### Computed volume per atom, Young's modulus and minimum optical phonon frequency in crystals that contain manganese

For 9 crystals that contain manganese I calculated the volume per atom, Young's modulus and minimum optical phonon frequency with SevenNet-l3i5, using SevenNet. The results are in the table.

```
crystal,structure,volume per atom (Å³),Young's modulus (GPa),min. optical phonon at Γ (cm⁻¹)
La2MnFeSi2,P-4m2,19.831,71.2,79.9
MnCoTe2,Pmma,17.464,110.5,-81.6
Mn2Cu2AsP,P4mm,13.017,112.1,91.8
MnAl4NiIr2,Cmmm,13.357,129.4,63.5
Ti2MnIr,P4/mmm,14.461,140.5,113.8
Ti2MnFe,P4/mmm,13.084,145.1,186.4
Mn3Fe9Co4,Pmmm,11.352,167.4,-50.5
MnFe2Ni5Pt4,Pmmm,12.970,192.0,61.7
MnFeCo6,P4/mmm,10.733,200.8,88.3
```

In terms of volume per atom, La2MnFeSi2 was at the top with 19.831 Å³ and MnFeCo6 at the bottom with 10.733 Å³. Crystals with a larger volume per atom mostly had a lower Young's modulus. Ti2MnIr and Mn2Cu2AsP did not fit this. The volume per atom of Ti2MnIr was larger (14.461 Å³ against 13.017 Å³), but its Young's modulus was higher, 140.5 GPa against 112.1 GPa. Any phonon frequency listed as negative was really an imaginary frequency, and that told us the structure was not stable in this form.